Crystals of three elements: shear modulus and elastic constant C12

For 12 crystals of three elements, the table gives the shear modulus and elastic constant C12 that MACE-MPA-0 calculations in MACE yield.

| crystal | shear modulus (GPa) | C12 (GPa) |
|---|---|---|
| Si7GeC8 (R3m) | 152.53 | 133.76 |
| HfCo2Ge (P4/mmm) | 40.42 | 126.67 |
| MgP2O6 (P4_2/mnm) | 161.59 | 125.10 |
| CoNiRu (I4mm) | 120.89 | 123.37 |
| Al2CO (P-4m2) | 92.75 | 89.38 |
| NiSn3P4 (I-42m) | 15.43 | 59.44 |
| RbAsO3 (cubic perovskite) | 87.52 | 56.53 |
| In2AsP (I-42d) | 25.22 | 51.84 |
| Mg4TeSe3 (P-43m) | 17.37 | 38.67 |
| Ga5Sb4As (I-4) | 26.29 | 30.95 |
| BaMg2Sb2 (P-3m1) | 23.06 | 25.62 |
| CaLaMg4 (F-43m) | 20.03 | 19.12 |

The elastic constant C12 ranges from 19.12 GPa for CaLaMg4 to 133.76 GPa for Si7GeC8. Crystals with a higher elastic constant C12 mostly have a higher shear modulus as well. NiSn3P4 runs against this tendency: its elastic constant C12 is higher than that of Ga5Sb4As (59.44 GPa against 30.95 GPa), yet its shear modulus is lower (15.43 GPa against 26.29 GPa). With 126.67 GPa and 125.10 GPa, HfCo2Ge and MgP2O6 almost match in elastic constant C12, yet they reach a shear modulus of 40.42 GPa and 161.59 GPa.